Using UPET 0.3.1 with PET-OMAD-S, the shear modulus, mean nearest-neighbour distance, transverse speed of sound and bulk modulus were calculated for 17 crystals of space group Cmmm. The table below shows what came out.

| crystal | shear modulus (GPa) | mean nearest-neighbour distance (Å) | transverse speed of sound (km/s) | bulk modulus (GPa) |
|---|---|---|---|---|
| Y2Sc4AlGaN8 | 125.5 | 2.1526 | 4.96 | 190 |
| TiNb7N8 | 134.4 | 2.1524 | 4.07 | 307 |
| ZrNb7N8 | 141.7 | 2.1728 | 4.12 | 296 |
| Al3Ni5 | 88.8 | 2.4315 | 3.60 | 172 |
| ReW2O9 | 112.7 | 1.8855 | 4.17 | 182 |
| Cs2InAgBr3Cl3 | 10.5 | 2.7898 | 1.53 | 23 |
| BaLaAl8 | 16.7 | 2.7728 | 2.11 | 57 |
| HfNb7N8 | 136.3 | 2.1694 | 3.85 | 297 |
| TiVSi2 | 58.6 | 2.5028 | 3.49 | 152 |
| Ta5Mo | 43.5 | 2.7725 | 1.65 | 189 |
| AuRh3 | 113.9 | 2.7211 | 2.78 | 241 |
| VW3 | 104.0 | 2.6462 | 2.50 | 264 |
| NbSi | 66.5 | 2.5777 | 3.20 | 171 |
| BaSrAl8 | 20.2 | 2.8051 | 2.48 | 51 |
| TaNbW12 | 106.5 | 2.7275 | 2.40 | 273 |
| Hf2AlGa | 64.5 | 2.9218 | 2.49 | 119 |
| Ta2NbW3 | 66.0 | 2.7773 | 1.98 | 227 |

Among these crystals, the transverse speed of sound is highest for Y2Sc4AlGaN8, where it reaches 4.96 km/s. It is lowest for Cs2InAgBr3Cl3, at 1.53 km/s. There is a tendency in the table: where the mean nearest-neighbour distance is larger, the transverse speed of sound is usually lower. It is a tendency, not a strict law, so some crystals may not follow it. We can see an exception when we compare Hf2AlGa with Ta5Mo. Hf2AlGa has the larger mean nearest-neighbour distance (2.9218 Å against 2.7725 Å), and yet its transverse speed of sound of 2.49 km/s is higher than the 1.65 km/s of Ta5Mo.